**Status of the formation energy, minimum optical phonon frequency and band gap calculations for crystals of space group P-43m that contain germanium**

The table below lists the formation energy, minimum optical phonon frequency and band gap I have calculated so far for 10 crystals of space group P-43m that contain germanium, using PBEsol in VASP.

| crystal | formation energy (eV/atom) | min. optical phonon at Γ (cm⁻¹) | band gap (eV) |
|---|---|---|---|
| Ge3C5 | 0.660 | 223 | 1.216 |
| SiGe3C4 | 0.206 | 212 | 1.650 |
| Ti4PdPt3Ge4 | -0.837 | 105 | 0.872 |
| Zr4PdPt3Ge4 | -0.982 | 101 | 0.995 |
| Hf4PdPt3Ge4 | -0.944 | 97 | 0.913 |
| Ge7C | 0.306 | 82 | 0.000 |
| Si3Ge4Sn | 0.054 | 68 | 0.203 |
| TiSi3Ge4 | 0.240 | 65 | 0.230 |
| TaSi3Ge4 | 0.423 | 52 | 0.000 |
| Ca4GeBr4 | -1.415 | 46 | 0.367 |

I find the highest minimum optical phonon frequency for Ge3C5, at 223 cm⁻¹, and the lowest minimum optical phonon frequency for Ca4GeBr4, at 46 cm⁻¹. Broadly, a crystal with a larger band gap also has a higher minimum optical phonon frequency in these results.

I note an exception in Ca4GeBr4 compared with Ge7C: its band gap is larger (0.367 eV versus 0.000 eV), while its minimum optical phonon frequency is lower (46 cm⁻¹ versus 82 cm⁻¹). Replacing one element by the members below it in its group lowers the minimum optical phonon frequency at every step: Ti4PdPt3Ge4 105 cm⁻¹, Zr4PdPt3Ge4 101 cm⁻¹, Hf4PdPt3Ge4 97 cm⁻¹. Averaged over the 3 crystals that contain carbon, the minimum optical phonon frequency is 172 cm⁻¹. For the rest it is 76 cm⁻¹.